Overview of mean nearest-neighbour distance, density of states near the Fermi level and formation energy in crystals that contain carbon

For this table we calculated the mean nearest-neighbour distance, density of states near the Fermi level and formation energy of 13 crystals that contain carbon, using SCAN as implemented in VASP. The mean atomic mass is not a calculated result. It follows directly from the formula.

```
crystal            mean atomic mass (u)  mean nearest-neighbour distance (Å)  DOS within 0.2 eV of the Fermi level (states/eV per atom)  formation energy (eV/atom)
Hf4CN3 (Pm-3m)                     96.0                                2.262                                                      0.256                      -1.797
Ti4InGeC2 (P-6m2)                  50.4                                2.304                                                      0.386                      -0.888
NbVCN (P3m1)                       42.5                                2.111                                                      0.501                      -0.849
Ti4InSnC2 (P-6m2)                  56.1                                2.338                                                      0.349                      -0.849
Lu3InC (Pm-3m)                    130.3                                2.563                                                      0.106                      -0.724
MgTi4InC2 (P-6m2)                  44.3                                2.351                                                      0.525                      -0.702
Nb2AlC (R3m)                       56.2                                2.346                                                      0.364                      -0.601
TaSiC2 (P6_3mc)                    58.3                                1.955                                                      0.333                       0.035
Si5Ge2C3 (P3m1)                    32.2                                2.087                                                      0.201                       0.146
MoSiC2 (P6_3mc)                    37.0                                1.926                                                      0.314                       0.269
Si3C (R3m)                         24.1                                2.020                                                      0.152                       0.278
ScC2 (P6/mmm)                      23.0                                1.892                                                      0.327                       0.399
WGeC2 (P-4m2)                      70.1                                2.024                                                      0.455                       0.782
```

The highest formation energy in this set belongs to WGeC2 (0.782 eV/atom). The lowest belongs to Hf4CN3 (-1.797 eV/atom). Looking at formation energy and mean nearest-neighbour distance side by side, most crystals with a higher formation energy show a smaller mean nearest-neighbour distance. An example that goes the other way: the formation energy of Lu3InC (-0.724 eV/atom) is higher than that of Hf4CN3 (-1.797 eV/atom), and still Lu3InC has a larger mean nearest-neighbour distance, 2.563 Å compared with 2.262 Å. The same happens with Nb2AlC and NbVCN. Although Nb2AlC has a higher formation energy than NbVCN (-0.601 eV/atom versus -0.849 eV/atom), its mean nearest-neighbour distance of 2.346 Å is larger than that of NbVCN, which is 2.111 Å. Grouping the rows helps here: the crystals that contain silicon, 4 in all, have a mean formation energy of 0.182 eV/atom, and the others have a mean of -0.581 eV/atom.